# Computed minimum direct gaps for a set of crystals that contain gallium

The minimum direct gaps given here for 8 crystals that contain gallium were obtained by calculation, with PBEsol as the method and SIESTA as the code. The structures used here were relaxed beforehand with r2SCAN, a separate method from the one used for the properties. The mean atomic mass listed here is derived from the formula, not computed by the workflow.

| crystal | structure | minimum direct gap (eV) | mean atomic mass (u) |
|---|---|---|---|
| AlGaAg2Se4 | I-4 | 0.8 | 78.5 |
| GaN | R3m | 1.9 | 41.9 |
| Al5GaP6 | P3m1 | 2.2 | 32.5 |
| Sc2AlGaN4 | P3m1 | 2.8 | 30.3 |
| Ga2PN | Pmc2_1 | 0.2 | 46.1 |
| GaInP2 | R3m | 0.7 | 61.6 |
| Ga3Fe | P4_2/mnm | 0.7 | 66.3 |
| AlGa2N3 | Cmc2_1 | 2.7 | 34.7 |

Comparing the columns shows that a lower mean atomic mass mostly accompanies a larger minimum direct gap, even if the pattern has exceptions. Not every pair fits the tendency. The minimum direct gap of AlGaAg2Se4 (0.8 eV) is larger than that of Ga2PN (0.2 eV), but the mean atomic mass of AlGaAg2Se4, 78.5 u, is higher than the 46.1 u found for Ga2PN. For the 4 entries that contain aluminium, the minimum direct gap averages 2.1 eV, compared with 0.9 eV for all other entries.